**Table of Fermi velocity, density of states near the Fermi level and density for crystals that contain nickel**

The table lists 13 crystals that contain nickel together with their Fermi velocity, density of states near the Fermi level and density, calculated with RPBE in GPAW.

| crystal | structure | mean Fermi velocity (×10⁵ m/s) | DOS within 0.2 eV of the Fermi level (states/eV per atom) | density (g/cm³) |
|---|---|---|---|---|
| NbNiPt | Imm2 | 4.2 | 0.74 | 12.9 |
| FeNi | CsCl type | 2.5 | 1.60 | 7.9 |
| TiCoNiMo | F-43m | 1.9 | 1.36 | 8.1 |
| AlGaNi2 | P4/mmm | 6.7 | 0.44 | 7.1 |
| GaNi | CsCl type | 7.0 | 0.46 | 8.3 |
| BeNi | CsCl type | 4.4 | 0.50 | 6.1 |
| Ni2AgSn | F-43m | 5.5 | 0.66 | 9.2 |
| VNiPt | Imm2 | 3.4 | 0.87 | 12.6 |
| NiPdSi2 | P4mm | 6.0 | 0.31 | 6.8 |
| Al2Ni | Immm | 7.8 | 0.27 | 4.5 |
| NiSi | Pmmn | 5.6 | 0.30 | 6.0 |
| NiPtMo | Imm2 | 4.0 | 0.72 | 13.7 |
| NiSi2 | fluorite | 6.9 | 0.30 | 4.6 |

- Of all crystals listed, NiPtMo has the highest density (13.7 g/cm³) and Al2Ni the lowest (4.5 g/cm³).
- The density of states near the Fermi level and the density tend to rise together across the table.
- Of FeNi and NiPtMo, it is FeNi that has the higher density of states near the Fermi level (1.60 states/eV per atom, against 0.72 states/eV per atom for NiPtMo). Its density, however, is lower: 7.9 g/cm³ against 13.7 g/cm³.
- The tendency is also violated by TiCoNiMo relative to NbNiPt. With 1.36 states/eV per atom, the density of states near the Fermi level of TiCoNiMo is higher than the 0.74 states/eV per atom of NbNiPt, whereas the density of TiCoNiMo is lower, at 8.1 g/cm³ against 12.9 g/cm³.
- Averaged over the 3 crystals that contain platinum, the density is 13.1 g/cm³, compared with 6.9 g/cm³ for the others.